# Calculated band gap, electron affinity and ionisation energy of films with (100) faces

The table below lists the band gap, electron affinity and ionisation energy of 13 films with (100) faces, all calculated at the HSE06 level with VASP 6.6.1. The geometries used here are those obtained from an earlier relaxation with PBEsol.

```
crystal	crystal structure	film	band gap (eV)	electron affinity (eV)	ionisation energy (eV)
TiO2(100)	P4_2/mnm	11.5 Å	3.6	5.068	8.7
Al5As4P(100)	I-4m2	6.0 Å	0.9	4.976	5.9
GeO2(100)	P4_32_12	7.5 Å	4.5	4.484	9.0
In2TeS(100)	Pmn2_1	8.4 Å	1.4	4.396	5.8
Ge2Sb2Te5(100)	P-1	10.2 Å	0.4	4.313	4.8
HgTe(100)	zinc blende	11.5 Å	1.0	4.243	5.2
Al4GaAs5(100)	I-4	18.0 Å	1.2	4.146	5.4
HfTiO4(100)	Pmma	5.8 Å	3.8	3.720	7.6
CdPbS2(100)	Pmn2_1	3.9 Å	2.1	3.432	5.6
AlGa4As5(100)	I-4	18.0 Å	1.3	3.397	4.7
ZnCd2SeS2(100)	Imm2	4.1 Å	3.2	3.276	6.5
Si3GeSn2(100)	Imm2	4.1 Å, H-capped	2.2	3.103	5.3
Si2Ge3Sn(100)	I-4m2	4.0 Å, H-capped	2.2	2.896	5.1
```

No crystal in the table exceeds GeO2(100) in ionisation energy (9.0 eV), and none falls below AlGa4As5(100) (4.7 eV). The band gap and the ionisation energy broadly rise together: where the one is larger, the other is usually higher as well. The tendency does not hold for Si2Ge3Sn(100) and Al5As4P(100). Although the band gap of Si2Ge3Sn(100) is larger (2.2 eV as against 0.9 eV), its ionisation energy of 5.1 eV is lower than the 5.9 eV of Al5As4P(100). Averaged over the 3 crystals that contain oxygen, the ionisation energy is 8.4 eV, compared with 5.4 eV for the others.